## Elastic constant C44, Poisson's ratio and longitudinal speed of sound for a set of crystals that contain selenium

This table contains elastic constant C44, Poisson's ratio and longitudinal speed of sound of 11 crystals that contain selenium. The values come from Stillinger-Weber calculations run in LAMMPS.

| crystal | C44 (GPa) | Poisson's ratio | longitudinal speed of sound (km/s) |
|---|---|---|---|
| Hg7Se2S5 (I-4m2) | 27.2 | 0.3410 | 3.4 |
| Hg3Se2S (I-4m2) | 24.7 | 0.3393 | 3.2 |
| Zn5Se4S (I-4m2) | 35.4 | 0.3135 | 4.7 |
| Zn4CdSe4S (R3m) | 28.9 | 0.3005 | 4.6 |
| ZnCd2Te2Se (I-4m2) | 25.2 | 0.2994 | 3.7 |
| Cd3Hg3SeS5 (P3m1) | 27.1 | 0.2920 | 4.0 |
| Cd4Te2SeS (P3m1) | 23.6 | 0.2779 | 3.8 |
| Cd8Te3Se4S (P3m1) | 24.9 | 0.2726 | 3.8 |
| Cd3HgSe3S (R3m) | 27.4 | 0.2720 | 3.9 |
| Cd5HgSe2S4 (P3m1) | 31.5 | 0.2558 | 4.3 |
| Cd2SeS (I-42d) | 40.8 | 0.2398 | 4.4 |

Of all entries, Cd2SeS shows the highest elastic constant C44 (40.8 GPa) and Cd4Te2SeS the lowest (23.6 GPa). Longitudinal speed of sound and elastic constant C44 tend to move together here. Crystals with a higher longitudinal speed of sound mostly show a higher elastic constant C44. Compared with Hg7Se2S5, Cd4Te2SeS has a higher longitudinal speed of sound (3.8 km/s against 3.4 km/s) but a lower elastic constant C44 (23.6 GPa against 27.2 GPa), contrary to the tendency. Mean elastic constant C44: 24.6 GPa for the 3 crystals that contain tellurium, 30.4 GPa for the remaining ones.